## On the maximum atomic spin moment and maximum gap near the Fermi level of point defects in crystals that contain bromine

This table collects calculated values of maximum atomic spin moment and maximum gap near the Fermi level for 11 point defects in crystals that contain bromine. The calculations used HSE06@PBE as implemented in GPAW. Before these calculations, the structures were relaxed with PBEsol.

| crystal | crystal structure | defect | max. spin moment of an atom (μB) | max. gap near the Fermi level (eV) |
|---|---|---|---|---|
| NbSe2Br2 | – | Hf-doped, sheet, cell of 30 atoms | 0.54 | 1.64 |
| Cs3ZnBr5 | I4/mcm | Ga-doped, cell of 36 atoms | 0.26 | 2.52 |
| Na2ZnBr4 | Pnma | Br vacancy (site 1 of 3), cell of 27 atoms | 0.29 | 2.74 |
| Li2IBr | P3m1 | Br vacancy, cell of 35 atoms | 0.03 | 2.84 |
| CsBr | CsCl type | Br interstitial, cell of 33 atoms | 0.31 | 2.92 |
| CsBrF4 | Immm | S-doped, cell of 24 atoms | 0.40 | 3.17 |
| CaH12Br2O6 | P321 | Br interstitial, cell of 43 atoms | 0.35 | 3.25 |
| Li6BrCl5 | P2/m | Cl vacancy (site 2 of 3), cell of 23 atoms | 0.02 | 3.25 |
| NaBr | rock salt | Br vacancy, cell of 31 atoms | 0.01 | 3.89 |
| CaBrF | P4/nmm | Br vacancy, cell of 23 atoms | 0.02 | 4.02 |
| K2BrCl | P4/mmm | Br vacancy, cell of 31 atoms | 0.01 | 4.34 |

Of the crystals in the table, 3 contain caesium. Their maximum atomic spin moment averages 0.32 μB, against 0.16 μB for the others. Crystals with a larger maximum atomic spin moment tend to have a smaller maximum gap near the Fermi level. The tendency does not hold for S-doped CsBrF4 and Ga-doped Cs3ZnBr5. Although the maximum atomic spin moment is larger for S-doped CsBrF4, at 0.40 μB compared with 0.26 μB, its maximum gap near the Fermi level of 3.17 eV is larger than the 2.52 eV of Ga-doped Cs3ZnBr5.